We calculated the Debye temperature, longitudinal speed of sound and shear modulus of 8 crystals of space group P4/mmm. The method was PET-OMAD-S, and the program was UPET. The results fill the table below.

| crystal | elastic Debye temperature (K) | longitudinal speed of sound (km/s) | shear modulus (GPa) |
|---|---|---|---|
| CsPbICl2 | 118.6 | 2.55 | 6.6 |
| CaLa | 125.0 | 2.69 | 6.2 |
| NaAgCl2 | 223.6 | 3.87 | 13.6 |
| Sc2AgRh | 311.2 | 4.88 | 41.7 |
| SnSF2 | 367.4 | 5.37 | 35.1 |
| RhRe | 448.4 | 5.74 | 183.0 |
| Ba2VInO6 | 478.8 | 6.07 | 78.2 |
| ZrInN2 | 488.7 | 6.33 | 90.7 |

The Debye temperature ranges from 118.6 K for CsPbICl2 up to 488.7 K for ZrInN2. Every crystal holds the same place in the ranking by longitudinal speed of sound as in the ranking by Debye temperature.